## Results for crystals of space group R-3m: density, net spin moment per atom and mean nearest-neighbour distance

Each row of the table is one of 7 crystals of space group R-3m, with its density, net spin moment per atom and mean nearest-neighbour distance as obtained from r2SCAN calculations in VASP.

| crystal | density (g/cm³) | net moment per atom (μB) | mean nearest-neighbour distance (Å) |
|---|---|---|---|
| CoRu | 10.665 | 0.00 | 2.59 |
| TiCo4W | 10.458 | 1.02 | 2.47 |
| FeRuBi2O6 | 8.640 | 0.60 | 2.07 |
| FeNi | 8.499 | 1.74 | 2.51 |
| MnO | 5.474 | 0.00 | 2.21 |
| NaCrSe2 | 4.684 | 0.75 | 2.66 |
| MnS | 4.192 | 0.00 | 2.58 |

For these crystals, the density does not follow the mean nearest-neighbour distance in any clear way.